Calculated values for crystals of three elements: volume per atom and density

Each of the 10 crystals of three elements in the table has been treated with SevenNet-l3i5 in SevenNet 0.13.0, and the volume per atom and density given there are the results of these calculations.

| crystal | structure | volume per atom (Å³) | density (g/cm³) |
|---|---|---|---|
| WMo2N3 | P-6m2 | 10.26 | 11.268 |
| TaIrO4 | Cmmm | 11.46 | 10.559 |
| CoCu2Pt | R3m | 12.73 | 12.429 |
| Na2NiO2 | Immm | 12.77 | 3.555 |
| LiInO2 | Cmmm | 13.88 | 4.598 |
| ScNbSi4 | Amm2 | 15.86 | 4.365 |
| LiPd2Bi | Heusler | 17.68 | 10.070 |
| Zn2SeS | P4/mmm | 18.08 | 5.551 |
| Ge2SnO6 | C222 | 18.69 | 3.554 |
| Si6SnC | R3m | 19.20 | 3.234 |

- Of the crystals listed, Si6SnC has the largest volume per atom, at 19.20 Å³, and WMo2N3 the smallest, at 10.26 Å³.
- The table shows a general tendency for the density to decrease with increasing volume per atom, even if individual crystals depart from it.
- The tendency is not without exceptions. Thus LiPd2Bi has a larger volume per atom than Na2NiO2 (17.68 Å³ against 12.77 Å³), yet its density is higher: 10.070 g/cm³ compared with 3.555 g/cm³.
- LiPd2Bi is the denser of the two, even though its volume per atom is larger than that of Na2NiO2. The cause lies in the atomic masses: on average the atoms of LiPd2Bi weigh 107.19 u, against 27.33 u for Na2NiO2. Since density is mean atomic mass over volume per atom, the heavier atoms more than make up for the extra room.
- Between CoCu2Pt and Na2NiO2, the volume per atom hardly differs (12.73 Å³ compared with 12.77 Å³), while the density differs markedly (12.429 g/cm³ compared with 3.555 g/cm³).